**Computed maximum shift of a host atom and outward shift of the neighbours for point defects in crystals that contain phosphorus**

Using PBE in VASP, we computed the maximum shift of a host atom and outward shift of the neighbours of 6 point defects in crystals that contain phosphorus. The table summarizes what came out.

```
crystal      crystal structure                                            defect  max. shift of a host atom (Å)  mean outward shift of neighbours (Å)
Cu6As2P3Br3                 R3        As vacancy (site 1 of 2), cell of 27 atoms                          1.741                                  -0.3
In4PN3                   P-43m                       N vacancy, cell of 31 atoms                          0.320                                   0.1
In3AsP2                  I-4m2                       P vacancy, cell of 29 atoms                          0.392                                  -0.2
Ga2In4As3P3                 Cm  In-on-P antisite (site 2 of 3), cell of 24 atoms                          0.232                                   0.2
Al2Ga4Sb3P3              P-4m2        Ga vacancy (site 2 of 2), cell of 23 atoms                          0.893                                  -0.3
AlInP2                    P3m1        In vacancy (site 1 of 2), cell of 31 atoms                          0.291                                  -0.2
```

In most rows, a larger maximum shift of a host atom is paired with a smaller outward shift of the neighbours. Treat this as a tendency, not a rule. A counterexample: the N vacancy in In4PN3 (maximum shift of a host atom 0.320 Å, outward shift of the neighbours 0.1 Å) and the In vacancy in AlInP2 (maximum shift of a host atom 0.291 Å, outward shift of the neighbours -0.2 Å). The maximum shift of a host atom of the N vacancy in In4PN3 is larger, yet its outward shift of the neighbours is larger.